## Crystals of two elements: mean nearest-neighbour distance, density of states near the Fermi level and density

We calculated the mean nearest-neighbour distance, density of states near the Fermi level and density of 17 crystals of two elements with PBE, using the unnamed code. The results are shown in the table below. The column with the mean atomic mass is different from the others, because it depends only on the formula and not on any calculation.

| crystal | mean nearest-neighbour distance (Å) | DOS within 0.2 eV of the Fermi level (states/eV per atom) | mean atomic mass (u) | density (g/cm³) |
|---|---|---|---|---|
| NdS (rock salt) | 2.891 | 1.8 | 88.15 | 6.056 |
| NiPd (CsCl type) | 2.586 | 1.4 | 82.56 | 10.295 |
| Ti5Nb (Cm) | 2.764 | 1.3 | 55.37 | 5.241 |
| Ni3Ru4 (C2/m) | 2.580 | 1.1 | 82.91 | 10.931 |
| Cu3Ru (Fm-3m) | 2.546 | 1.1 | 72.93 | 9.536 |
| Co2Pd (P-3m1) | 2.497 | 0.9 | 74.76 | 9.847 |
| Nb3Ir (Pm-3n) | 2.659 | 0.7 | 117.73 | 11.346 |
| WGe (P2_13) | 2.509 | 0.6 | 128.24 | 13.595 |
| Ag3W4 (Fmm2) | 2.735 | 0.6 | 151.28 | 15.028 |
| NbO2 (rutile) | 2.031 | 0.5 | 41.63 | 5.770 |
| Nb2Se3 (P2_1/m) | 2.587 | 0.5 | 84.55 | 6.817 |
| In3Sn (Cmmm) | 3.354 | 0.5 | 115.79 | 6.958 |
| NbSi2 (P6_222) | 2.589 | 0.4 | 49.69 | 5.598 |
| Ti2O (CdI2 type) | 2.143 | 0.4 | 37.24 | 5.024 |
| Si3C2 (Imm2) | 1.944 | 0.3 | 21.66 | 2.991 |
| In2Au3 (P-3m1) | 2.834 | 0.3 | 164.11 | 12.386 |
| Si7C (Cm) | 2.144 | 0.1 | 26.08 | 2.466 |

The mean nearest-neighbour distance spans a range from 1.944 Å for Si3C2 up to 3.354 Å for In3Sn. These are the smallest and largest values in the table. As a rule, crystals with a larger mean nearest-neighbour distance also have a higher mean atomic mass, though the rule does not hold in every case. One exception is given by Ti5Nb and WGe, with values of mean nearest-neighbour distance of 2.764 Å and 2.509 Å and values of mean atomic mass of 55.37 u and 128.24 u. Here the crystal with the larger mean nearest-neighbour distance, Ti5Nb, has the lower mean atomic mass. Ti5Nb and Ag3W4 have nearly the same mean nearest-neighbour distance, 2.764 Å and 2.735 Å, but their mean atomic mass differs clearly: 55.37 u against 151.28 u.